Density and mean nearest-neighbour distance of crystals of space group P-6m2

This table holds the density and mean nearest-neighbour distance of 10 crystals of space group P-6m2. The numbers come from PBE calculations run in Quantum ESPRESSO. The mean atomic mass does not come from the calculations. You can get it from the formula alone.

```
crystal    density (g/cm³)  mean nearest-neighbour distance (Å)  mean atomic mass (u)
Li6CS                1.450                                 2.16                 10.71
Mg2PBr               2.650                                 2.67                 39.87
TiMoN2               7.190                                 2.15                 42.96
ScAlAg2O4            5.715                                 2.06                 43.96
Mo2AlC               7.273                                 2.32                 57.72
Mo2SiC               7.660                                 2.30                 58.00
HfNbAlC              8.285                                 2.40                 77.60
Mn6PdIr             11.055                                 2.43                 78.53
InCu2Sb              7.841                                 2.62                 90.92
ZrHf3               11.436                                 3.14                156.67
```

The density spans from 1.450 g/cm³ for Li6CS to 11.436 g/cm³ for ZrHf3. Crystals with a higher mean atomic mass tend to have a higher density as well. The trend is not strict. For ScAlAg2O4 the mean atomic mass is 43.96 u, for TiMoN2 it is 42.96 u. So ScAlAg2O4 has the higher mean atomic mass. But the density of ScAlAg2O4 (5.715 g/cm³) is lower than that of TiMoN2 (7.190 g/cm³). Density is the mean atomic mass over the volume per atom. For ScAlAg2O4 the volume per atom is 12.771 Å³. For TiMoN2 it is 9.921 Å³. The extra room makes ScAlAg2O4 less dense, although its atoms are heavier.